Density, band gap and formation energy for a set of crystals of space group C2/m that contain selenium

The 16 crystals of space group C2/m that contain selenium in the table are listed with their density, band gap and formation energy. These were obtained from calculations with HSE06 in the unnamed code.

| crystal | density (g/cm³) | band gap (eV) | formation energy (eV/atom) |
|---|---|---|---|
| La2SeNF | 5.8 | 3.015 | −2.5907 |
| Ba5SeS4 | 4.4 | 3.005 | −2.3103 |
| Ca5SeS4 | 2.9 | 3.233 | −2.3012 |
| Sc2Se3 | 4.5 | 1.568 | −1.9018 |
| Mg5SeS4 | 3.0 | 3.366 | −1.5470 |
| Mg6Se5S | 4.0 | 2.784 | −1.4279 |
| Mg6TeSe5 | 4.3 | 2.171 | −1.3135 |
| Mg6Te5Se | 4.8 | 1.177 | −1.0316 |
| HfCu2Se3 | 7.1 | 1.389 | −0.9073 |
| Pb7Se2S5 | 7.7 | 0.824 | −0.5761 |
| Pb5SeS4 | 7.6 | 0.844 | −0.5747 |
| Zn6Se5S | 6.1 | 0.000 | −0.5571 |
| SnPb3Se4 | 7.6 | 0.460 | −0.5517 |
| AlWSe4 | 6.8 | 0.000 | −0.4855 |
| GeSn2Se4 | 5.7 | 0.000 | −0.2597 |
| GeSn2Te2Se2 | 6.1 | 0.000 | −0.1713 |

In most cases, a crystal whose band gap is larger has a lower formation energy. Compare Mg5SeS4 with Ba5SeS4: the band gap is 3.366 eV and 3.005 eV, so Mg5SeS4 has the larger band gap. The formation energy of Mg5SeS4 (−1.5470 eV/atom) is nevertheless higher than that of Ba5SeS4 (−2.3103 eV/atom). Averaged over the 3 crystals that contain tin, the band gap is 0.153 eV. Averaged over the others, it is 1.798 eV.